# Lattice parameter a and band gap: values for crystals of space group I4/m that contain oxygen

Listed here are 6 crystals of space group I4/m that contain oxygen with their lattice parameter a and band gap. The values were calculated with r2SCAN, using GPAW 26.7.0. Unlike the other columns, the mean atomic mass comes from the formula rather than from the calculations.

| crystal | a (Å) | band gap (eV) | mean atomic mass (u) |
|---|---|---|---|
| Sr2HfRuO6 | 5.6497 | 0.0 | 55 |
| Sr2TiRuO6 | 5.5362 | 0.0 | 42 |
| ZnCd4O5 | 7.2975 | 0.2 | 60 |
| Sr2CaWO6 | 5.7603 | 3.5 | 50 |
| Sr2HfTiO6 | 5.6370 | 3.2 | 50 |
| Sr2HfPbO6 | 5.8005 | 3.1 | 66 |

As a rule, though not without exceptions, the crystals whose lattice parameter a is larger also have the higher mean atomic mass. One exception is ZnCd4O5: its lattice parameter a of 7.2975 Å is larger than the 5.8005 Å of Sr2HfPbO6, but its mean atomic mass, 60 u, is lower than that of Sr2HfPbO6, 66 u. The lattice parameters a of Sr2CaWO6 and Sr2HfPbO6, 5.7603 Å and 5.8005 Å, are nearly equal, whereas their mean atomic masses, 50 u and 66 u, are distinctly apart.